MACE was used with MACE-MPA-0 to calculate the longitudinal speed of sound, Young's modulus and transverse speed of sound of 9 crystals of space group Pm. The table gives the results.

| crystal | longitudinal speed of sound (km/s) | Young's modulus (GPa) | transverse speed of sound (km/s) |
|---|---|---|---|
| GaIn3SbAs2P | 4.000 | 59.5 | 2.1 |
| Pd4SiGe3 | 4.469 | 116.4 | 2.2 |
| Al7BSb4As4 | 4.812 | 64.9 | 2.5 |
| Ni2Pt2Si3Ge | 5.033 | 172.8 | 2.6 |
| NiIrSi2 | 5.461 | 207.3 | 2.9 |
| SiGePb2O8 | 5.761 | 192.9 | 3.1 |
| YGaH2O4 | 6.251 | 130.5 | 3.3 |
| Ta2Nb2AsP3 | 6.262 | 294.1 | 3.5 |
| Ti4Ni2PdPtSi4 | 6.274 | 215.7 | 3.4 |

For Ta2Nb2AsP3, the transverse speed of sound is 3.5 km/s. No other crystal here reaches that. At the other end stands GaIn3SbAs2P, with 2.1 km/s. In most pairs of crystals, the one with the higher longitudinal speed of sound also has the higher transverse speed of sound. Ti4Ni2PdPtSi4 and Ta2Nb2AsP3 break the tendency. With 6.274 km/s, the longitudinal speed of sound of Ti4Ni2PdPtSi4 is higher than the 6.262 km/s of Ta2Nb2AsP3. Its transverse speed of sound, 3.4 km/s, is lower than the 3.5 km/s of Ta2Nb2AsP3.